Distance to the site's neighbours and change in volume per atom in a set of point defects in crystals that contain tellurium

For 15 point defects in crystals that contain tellurium the calculated distance to the site's neighbours and change in volume per atom are given below. The calculations used rev-vdW-DF2 and were run in VASP 6.6.1.

```
crystal      crystal structure                      defect  mean distance to neighbours (Å)  change in volume (%)
Ge2As2Te5                P-3m1                    12.5% Si                           2.9053                  −1.2
ZrPtTe2S2                   Pm  Se-doped, cell of 24 atoms                           2.5677                  −1.4
GeBiSbTe4                  R3m   P-doped, cell of 28 atoms                           2.7437                  −2.5
WMoTe2S2                  P3m1   V-doped, cell of 24 atoms                           2.5331                  −0.4
GeBi2Te2Se2                R3m   I-doped, cell of 28 atoms                           3.3025                   1.9
WMoTe3Se                  P3m1                    16.7% As                           2.5297                  −4.1
Al2TeSe                 P6_3mc  Sb-doped, cell of 32 atoms                           2.6365                   0.5
HfPt3Te4Se4               P3m1   I-doped, cell of 36 atoms                           2.7053                   0.2
W3MoTe8                  P-6m2  Sb-doped, cell of 36 atoms                           2.9596                   2.4
Mo2TeSe2S                 P3m1                    12.5% Cl                           2.5426                  −0.3
TiMoTe2S2                P-6m2  Al-doped, cell of 24 atoms                           2.8250                   0.6
MoTeS                       Cm                      25% Bi                           2.9846                   7.8
Mo4Te6SeS                   Pm  In-doped, cell of 24 atoms                           2.9769                   3.8
GeBi2Sb2Te7               P3m1                      25% Pb                           3.2435                   0.2
Mo2TeSe3                  P3m1  Zr-doped, cell of 24 atoms                           2.7332                   1.8
```

- On the whole, the change in volume per atom rises with the distance to the site's neighbours: where the distance to the site's neighbours is larger, the change in volume per atom is mostly larger too.
- Ge2As2Te5 with 12.5% Si and Sb-doped Al2TeSe go against this tendency. Ge2As2Te5 with 12.5% Si has the larger distance to the site's neighbours (2.9053 Å against 2.6365 Å), yet its change in volume per atom is smaller (−1.2 % against 0.5 %).
- P-doped GeBiSbTe4 and Mo2TeSe2S with 12.5% Cl form another exception: P-doped GeBiSbTe4 has the larger distance to the site's neighbours (2.7437 Å against 2.5426 Å), yet its change in volume per atom, −2.5 %, is smaller than the −0.3 % of Mo2TeSe2S with 12.5% Cl.
- Among the 3 crystals that contain bismuth, the mean distance to the site's neighbours is 3.0966 Å, compared with 2.7416 Å for the remaining ones.
- The largest distance to the site's neighbours in the table belongs to I-doped GeBi2Te2Se2 (3.3025 Å), the smallest to WMoTe3Se with 16.7% As (2.5297 Å).